Calculated Poisson's ratio, shear modulus and lattice parameter a are given for 10 crystals of space group Pmmm that contain silicon, using PET-MAD-S 1.6 as implemented in UPET 0.3.1.

```
crystal   Poisson's ratio  shear modulus (GPa)  a (Å)
TiTaSi2             0.290                 71.9  3.545
Ti2ZnSi             0.324                 48.9  2.776
VWSi2               0.305                 88.2  3.190
ZrVSi2              0.294                 61.8  3.648
Ti3NbSi4            0.321                 55.6  3.571
TaVSi2              0.284                 82.0  3.439
Ta2SiGe             0.310                 76.0  3.559
TiNbSi2             0.319                 57.4  3.551
HfVSi2              0.311                 59.1  3.596
VMoSi2              0.309                 78.3  3.208
```

Where the shear modulus is higher, the Poisson's ratio is usually lower. Compared with TiTaSi2, VWSi2 has a higher shear modulus (88.2 GPa versus 71.9 GPa) and yet a higher Poisson's ratio (0.305 versus 0.290). The 3 crystals that contain tantalum have a mean Poisson's ratio of 0.295, the others 0.312. Across the set, Poisson's ratio spans 0.284 (TaVSi2) to 0.324 (Ti2ZnSi).